### Computed maximum gap near the Fermi level, defect formation energy and maximum shift of a host atom in point defects in crystals that contain indium

For 11 point defects in crystals that contain indium, the maximum gap near the Fermi level, defect formation energy and maximum shift of a host atom were calculated with r2SCAN+D3(BJ), using VASP. The values are collected below.

| crystal | crystal structure | defect | max. gap near the Fermi level (eV) | defect formation energy (eV) | max. shift of a host atom (Å) |
|---|---|---|---|---|---|
| In2SeS | P-3m1 | In vacancy (next to 1 In and 3 Se), cell of 31 atoms | 0.33 | 3.2 | 1.281 |
| Ga3InS4 | P3m1 | Ga vacancy (site 2 of 3), cell of 31 atoms | 1.02 | 3.7 | 0.690 |
| InSe | R3m | Se vacancy (site 1 of 2), cell of 27 atoms | 0.86 | 2.6 | 0.362 |
| GaInSe2 | P3m1 | Se vacancy (site 2 of 4), cell of 31 atoms | 0.62 | 2.4 | 0.261 |
| In4Se3S | P3m1 | S vacancy, cell of 31 atoms | 0.62 | 3.0 | 0.220 |
| GaInS2 | P6_3mc | Ga-on-In antisite, cell of 32 atoms | 1.52 | -0.3 | 0.173 |
| ZnIn2S4 | R3m | In-on-Zn antisite, cell of 28 atoms | 1.26 | 0.2 | 0.138 |
| Ga3InTe2S2 | P3m1 | S-on-Te antisite (site 1 of 2), cell of 32 atoms | 0.42 | -0.8 | 0.109 |
| Ga7InTe3Se5 | P3m1 | Te-on-Se antisite (site 1 of 5), cell of 48 atoms | 0.66 | 0.4 | 0.100 |
| In2TeSe | R3m | Se-on-Te antisite, cell of 28 atoms | 0.57 | -0.5 | 0.078 |
| GaIn3Se3S | P3m1 | Se-on-S antisite, cell of 32 atoms | 0.91 | 0.2 | 0.037 |

The maximum shift of a host atom is largest for the In vacancy in In2SeS (1.281 Å) and smallest for the Se-on-S antisite in GaIn3Se3S (0.037 Å). The defect formation energy and the maximum shift of a host atom tend to go together. A higher defect formation energy usually comes with a larger maximum shift of a host atom. One case against the tendency: the Te-on-Se antisite in Ga7InTe3Se5 has a defect formation energy of 0.4 eV and the Ga-on-In antisite in GaInS2 one of -0.3 eV, but the maximum shift of a host atom of the Te-on-Se antisite in Ga7InTe3Se5 (0.100 Å) is smaller than that of the Ga-on-In antisite in GaInS2 (0.173 Å). The Se-on-S antisite in GaIn3Se3S and the S-on-Te antisite in Ga3InTe2S2 also go against the trend. The Se-on-S antisite in GaIn3Se3S has the higher defect formation energy (0.2 eV against -0.8 eV), yet its maximum shift of a host atom is smaller (0.037 Å against 0.109 Å). Defect energies are given for neutral defects, with atoms exchanged with the pure elements.